## Crystals that contain tin and their formation energy, density and volume per atom

We calculated the formation energy, density and volume per atom of 9 crystals that contain tin with PET-OMat-S in UPET 0.3.1. The results are collected in the table below. Unlike the other columns, the mean atomic mass is fixed by the formula and needs no calculation.

```
crystal               mean atomic mass (u)  formation energy (eV/atom)  density (g/cm³)  volume per atom (Å³)
Ge5Sn3 (Pm)                          89.91                      0.0479              5.2                  28.6
GeSn (R3m)                           95.67                      0.0857              5.2                  30.3
Ge3Sn5 (P-43m)                      101.43                      0.0421              5.3                  31.7
SiSn3C2 (Cm)                         68.04                      0.5758              5.6                  20.1
Sn5C3 (P-43m)                        78.70                      0.9194              6.2                  21.0
CdHgSn2Se2 (Pccm)                   118.06                     -0.2562              6.9                  28.4
Li6Zn2Ir6GeSn (Fmm2)                 94.82                     -0.2562             11.2                  14.0
InAu4Sn (R3)                        170.23                     -0.1162             13.7                  20.6
GaPt9Sn2 (P-3m1)                    171.91                     -0.3986             17.6                  16.3
```

The largest volume per atom in the table belongs to Ge3Sn5 (31.7 Å³), and the smallest to Li6Zn2Ir6GeSn (14.0 Å³). The density and the volume per atom tend to move in opposite directions: a higher density usually goes with a smaller volume per atom. CdHgSn2Se2 and SiSn3C2 do not follow this tendency. CdHgSn2Se2 has the higher density (6.9 g/cm³ against 5.6 g/cm³), but its volume per atom is larger (28.4 Å³ against 20.1 Å³). The mean atomic mass explains the result. For CdHgSn2Se2 it is 118.06 u, and for SiSn3C2 it is 68.04 u. Because density equals mean atomic mass over volume per atom, the heavier atoms make CdHgSn2Se2 the denser crystal, although each of its atoms takes up more room.